The formation energy, density and mean nearest-neighbour distance shown here were obtained from PET-OMat-S calculations in UPET 0.3.1 for 15 crystals of four elements. The mean atomic mass followed from the formula and was therefore not one of the calculated results.

```
crystal	formation energy (eV/atom)	mean atomic mass (u)	density (g/cm³)	mean nearest-neighbour distance (Å)
LaMnCoGe2 (I-4m2)	-0.534	80	7.331	2.59
AlGa3Au2P6 (Cm)	-0.188	68	5.389	2.37
Sr3Hf3In2C2 (P-4m2)	-0.005	105	7.399	2.58
LaCeCu2Sn2 (P-6m2)	-0.544	107	7.347	2.85
Ta2W2CN3 (P3m1)	-0.649	98	15.120	2.20
Ni4PtRuSi6 (I-42m)	-0.278	58	7.048	2.34
YAl3NiPd (P6_3/mmc)	-0.728	56	5.495	2.65
Ga3In3Sb2N4 (P3m1)	0.021	71	6.297	2.28
TiSeSN2 (I-4m2)	0.008	37	4.266	2.09
CuAuSnBi (P3m1)	-0.035	147	10.651	2.73
TiMnCo4Sn2 (P4/nmm)	-0.249	72	8.671	2.61
Ni2Pd2Si3Sn (Pm)	-0.405	67	7.427	2.37
Al2Ga2AsP3 (Pm)	-0.488	45	3.484	2.39
MnFeNi5Pd (P4/mmm)	-0.093	64	8.966	2.50
Hf5TiCr2N8 (I4/mmm)	-1.455	72	11.005	2.16
```

Ga3In3Sb2N4 had the highest formation energy of all the crystals, 0.021 eV/atom, whereas the formation energy of Hf5TiCr2N8 was the lowest, -1.455 eV/atom. The density and the formation energy did not appear to be related in any clear way.